**Calculated distance to the site's neighbours, maximum atomic spin moment and change in volume per atom for point defects in crystals that contain germanium**

For 9 point defects in crystals that contain germanium, the distance to the site's neighbours, maximum atomic spin moment and change in volume per atom were computed at the PBE level with VASP. The values are given in the table.

| crystal | crystal structure | defect | mean distance to neighbours (Å) | max. spin moment of an atom (μB) | change in volume (%) |
|---|---|---|---|---|---|
| Si3GeSn2N8 | C2 | In-doped, cell of 28 atoms | 2.117 | 0.2 | 4.746 |
| Hf2GeO6 | C222 | 4.17% N | 2.033 | 0.5 | 0.631 |
| MnCo2Ge | Heusler | 12.5% Ni | 2.502 | 3.2 | 0.856 |
| SiGe3O8 | Cmmm | As-doped, cell of 24 atoms | 2.461 | 0.3 | 35.768 |
| Co2Ni2SiGe | Pm | 12.5% Au | 2.685 | 0.5 | 3.350 |
| LaCrGe3 | P6_3/mmc | 25% Mn | 2.486 | 1.5 | -0.708 |
| HfGeO4 | I4_1/a | 25% Al | 1.813 | 0.1 | -0.217 |
| Ge5SnN8 | R-3m | 10% Ga | 1.988 | 0.1 | 0.713 |
| Si2GeN4 | Cc | Bi-doped, cell of 28 atoms | 2.173 | 0.2 | 5.028 |

The largest distance to the site's neighbours in the table was found for Co2Ni2SiGe with 12.5% Au, at 2.685 Å, and the smallest for HfGeO4 with 25% Al, at 1.813 Å. Across the table, the maximum atomic spin moment and the distance to the site's neighbours mostly increased together. The comparison of Hf2GeO6 with 4.17% N with Bi-doped Si2GeN4 ran counter to this: a maximum atomic spin moment of 0.5 μB against 0.2 μB came with a distance to the site's neighbours of 2.033 Å against 2.173 Å, so the distance to the site's neighbours of Hf2GeO6 with 4.17% N was smaller.